Below are 16 crystals of two elements with their net spin moments per atom, as calculated in FLEUR with LDA. We relaxed the structures with PBEsol first and then ran the calculations on them. The mean atomic mass column is taken from the formula rather than from the calculations.

```
crystal            net moment per atom (μB)  mean atomic mass (u)
MnO2 (Pnnm)                           0.000                    29
Al5Co3 (Im-3m)                        0.000                    39
MnSi (P6_3/mmc)                       0.771                    42
FeNi (Fd-3m)                          1.433                    57
NiCu (Fdd2)                           0.051                    61
Co11Rh (Pmm2)                         1.429                    63
MnSe2 (Pa-3)                          0.342                    71
Gd2O3 (P6/mmm)                        2.800                    72
Co2Pd (CdI2 type)                     1.204                    75
CoRh (P3m1)                           0.952                    81
NiPd (WC type)                        0.510                    83
GdO (zinc blende)                     0.000                    87
CoRu3 (Pmm2)                          0.000                    91
FeW (CsCl type)                       0.809                   120
NiPt (P-3m1)                          0.482                   127
MnPb (CsCl type)                      1.805                   131
```

MnSe2 and Gd2O3 are a good example that a similar mean atomic mass does not mean a similar net spin moment per atom: 71 u and 72 u, but 0.342 μB and 2.800 μB. In this table the mean atomic mass and the net spin moment per atom do not seem to be related in any clear way.